For this part of the report, 12 films with (100) faces were calculated with r2SCAN in VASP 6.6.1, and their surface energy and ionisation energy are given in the table.

<table>
<tr><th>crystal</th><th>crystal structure</th><th>film</th><th>surface energy (J/m²)</th><th>ionisation energy (eV)</th></tr>
<tr><td>KHF2(100)</td><td>I4/mcm</td><td>5.6 Å</td><td>0.28</td><td>8.889</td></tr>
<tr><td>LaTi2TaO8(100)</td><td>I-4m2</td><td>10.6 Å</td><td>0.33</td><td>6.989</td></tr>
<tr><td>Pb4TeSeS2(100)</td><td>C2/m</td><td>14.0 Å</td><td>0.39</td><td>5.531</td></tr>
<tr><td>CuAsS(100)</td><td>Pnma</td><td>22.5 Å</td><td>0.45</td><td>4.373</td></tr>
<tr><td>Al2InSb3(100)</td><td>I-4m2</td><td>4.4 Å</td><td>0.48</td><td>5.179</td></tr>
<tr><td>GaInAs2(100)</td><td>Pmn2_1</td><td>12.4 Å</td><td>0.51</td><td>5.223</td></tr>
<tr><td>GaAlAs2(100)</td><td>Pmn2_1</td><td>8.1 Å</td><td>0.78</td><td>5.450</td></tr>
<tr><td>Al2BAsP2(100)</td><td>I-4m2</td><td>9.1 Å</td><td>0.86</td><td>5.135</td></tr>
<tr><td>NbVO4(100)</td><td>P-42_1m</td><td>9.4 Å</td><td>1.12</td><td>5.647</td></tr>
<tr><td>HfSnO4(100)</td><td>Cmmm</td><td>10.2 Å</td><td>1.28</td><td>7.534</td></tr>
<tr><td>SiGeO4(100)</td><td>Cmmm</td><td>15.3 Å</td><td>1.41</td><td>8.349</td></tr>
<tr><td>GaAlN2(100)</td><td>P-4m2</td><td>4.7 Å</td><td>2.37</td><td>5.485</td></tr>
</table>

KHF2(100) came out with the highest ionisation energy, 8.889 eV, and CuAsS(100) with the lowest ionisation energy, 4.373 eV. Across the table, the ionisation energy did not follow the surface energy in any clear way. For the 4 crystals that contain arsenic, the mean ionisation energy came to 5.045 eV, compared with 6.700 eV for all the others.